Point defects in crystals that contain phosphorus: maximum shift of a host atom, outward shift of the neighbours and defect formation energy

Below are the maximum shift of a host atom, outward shift of the neighbours and defect formation energy of 11 point defects in crystals that contain phosphorus. All values were calculated at the PBE level with VASP.

| crystal | crystal structure | defect | max. shift of a host atom (Å) | mean outward shift of neighbours (Å) | defect formation energy (eV) |
|---|---|---|---|---|---|
| KSbP2S7 | C2 | S vacancy (site 1 of 4), cell of 32 atoms | 1.30 | -0.43 | 0.31 |
| GaInAsP | P3m1 | In vacancy (next to 4 As), cell of 35 atoms | 0.47 | -0.41 | 2.44 |
| Ga4SbAs2P | P3m1 | Ga vacancy (next to 1 As and 3 Sb), cell of 31 atoms | 0.37 | -0.34 | 1.43 |
| Ga2In3As4P | R3m | As vacancy (site 2 of 4), cell of 29 atoms | 0.57 | -0.11 | 2.75 |
| Al5GaAs4P2 | Cm | Al vacancy (site 2 of 3), cell of 35 atoms | 0.23 | -0.06 | 4.40 |
| Mg2ZnAsP | P3m1 | Zn-on-P antisite, cell of 30 atoms | 0.39 | 0.01 | 3.09 |
| BeCdSi2P4 | I-4 | Si-on-Be antisite, cell of 32 atoms | 0.06 | 0.06 | 2.08 |
| AlGaInP3 | Imm2 | In-on-Ga antisite, cell of 30 atoms | 0.15 | 0.14 | 0.39 |
| AlP | zinc blende | Al-on-P antisite, cell of 32 atoms | 0.17 | 0.17 | 5.71 |
| Al3InSb2AsP | Pmm2 | In-on-P antisite, cell of 32 atoms | 0.35 | 0.21 | 2.30 |
| Al3In3P2N4 | P3m1 | In-on-Al antisite (next to 3 N and 1 P), cell of 36 atoms | 0.27 | 0.25 | 0.87 |

The S vacancy in KSbP2S7 shows the smallest outward shift of the neighbours (-0.43 Å), and the In-on-Al antisite in Al3In3P2N4 the largest (0.25 Å). As a rule, though not without exceptions, a larger maximum shift of a host atom goes together with a smaller outward shift of the neighbours in this table. This does not hold for the In-on-Al antisite in Al3In3P2N4 and the Si-on-Be antisite in BeCdSi2P4. Although the maximum shift of a host atom of the In-on-Al antisite in Al3In3P2N4 is larger (0.27 Å compared with 0.06 Å), its outward shift of the neighbours is larger (0.25 Å compared with 0.06 Å).

For the defects, which are neutral, the energies are referenced to the pure elements as the source and sink of atoms.